## Vanadium-doped crystals: distance to the site's neighbours and change in volume per atom

The table below lists the distance to the site's neighbours and change in volume per atom of 20 vanadium-doped crystals, which we calculate with r2SCAN in VASP 6.6.1.

| crystal | crystal structure | defect | mean distance to neighbours (Å) | change in volume (%) |
|---|---|---|---|---|
| NbP2 | C2/m | V-doped, cell of 36 atoms | 2.53 | -1.191 |
| WS3 | ReO3 type | V-doped, cell of 32 atoms | 2.31 | -0.675 |
| Re3MoO12 | Pmmm | V-doped, cell of 32 atoms | 1.88 | -0.291 |
| ZrTa2C3 | P-3m1 | V-doped, cell of 24 atoms | 2.24 | -2.362 |
| HfTiCN | I-4m2 | V-doped, cell of 32 atoms | 2.23 | -0.475 |
| WMo2Si6 | C222 | V-doped, cell of 36 atoms | 2.58 | -0.538 |
| HfTiN2 | P4/mmm | V-doped, cell of 32 atoms | 2.17 | -1.592 |
| ZrHfN2 | P-3m1 | V-doped, cell of 32 atoms | 2.23 | -1.349 |
| Cu2ZnSnS4 | I-4 | V-doped, cell of 32 atoms | 2.28 | -1.790 |
| ReO3 | ReO3 type | V-doped, cell of 32 atoms | 1.89 | -1.032 |
| Ta2W | P4/mmm | V-doped, cell of 24 atoms | 2.83 | -1.024 |
| Ba2ZrHfO6 | P4/mmm | V-doped, cell of 40 atoms | 2.00 | -1.560 |
| Ta2NbN3 | R32 | V-doped, cell of 24 atoms | 2.20 | -1.493 |
| Hf2TiC3 | P-3m1 | V-doped, cell of 24 atoms | 2.19 | -1.037 |
| ZrCo2Si2 | I4/mmm | V-doped, cell of 25 atoms | 2.94 | -1.027 |
| HfTi2TaSi8 | Pm | V-doped, cell of 24 atoms | 2.66 | -0.922 |
| WSi2 | P6_222 | V-doped, cell of 27 atoms | 2.58 | -0.686 |
| TiSiC2 | P6_3mc | V-doped, cell of 32 atoms | 1.94 | -0.913 |
| ZrSiC2 | P3m1 | V-doped, cell of 32 atoms | 2.00 | 0.202 |
| MgMoN2 | P6_3/mmc | V-doped, cell of 32 atoms | 2.08 | -0.723 |

The distance to the site's neighbours does not follow the change in volume per atom in any clear way here. The change in volume per atom ranges from -2.362 % for V-doped ZrTa2C3 to 0.202 % for V-doped ZrSiC2. Compare V-doped HfTi2TaSi8 and V-doped TiSiC2: almost equal in change in volume per atom (-0.922 %, -0.913 %), they part clearly in distance to the site's neighbours (2.66 Å, 1.94 Å). On average, the change in volume per atom comes to -0.517 % for the 3 crystals that contain molybdenum and to -1.113 % for the rest.